The table below lists the density of states near the Fermi level, formation energy and volume per atom of 9 crystals of three elements, calculated with HSE06 in the unnamed plane-wave code.

```
crystal   structure  DOS within 0.2 eV of the Fermi level (states/eV per atom)  formation energy (eV/atom)  volume per atom (Å³)
RhIrW6         Pm-3                                                       0.77                       0.060                15.356
RhIrMo6        Pm-3                                                       0.80                      -0.002                15.024
TiAl4Mo        Amm2                                                       0.29                      -0.330                15.251
Ti3Al2W      P4/mmm                                                       0.38                      -0.333                16.005
Al2Ni5Cu     I4/mmm                                                       0.46                      -0.380                11.106
NbW2Si6        C222                                                       0.19                      -0.408                13.621
PdPtSi2      Pmc2_1                                                       0.20                      -0.726                14.777
NiCuO2       I4_122                                                       0.38                      -0.786                10.252
Ti4C3O         R-3m                                                       0.28                      -1.461                 9.963
```

The density of states near the Fermi level and the formation energy tend to increase together: crystals with a higher density of states near the Fermi level mostly show a higher formation energy. Compared with TiAl4Mo, Al2Ni5Cu has the higher density of states near the Fermi level (0.46 states/eV per atom against 0.29 states/eV per atom) and nevertheless the lower formation energy (-0.380 eV/atom against -0.330 eV/atom), contrary to the tendency. The same irregularity appears for NiCuO2 relative to NbW2Si6. Here NiCuO2 has the higher density of states near the Fermi level of the two, with 0.38 states/eV per atom against 0.19 states/eV per atom, and yet its formation energy is lower, amounting to -0.786 eV/atom as against -0.408 eV/atom for NbW2Si6.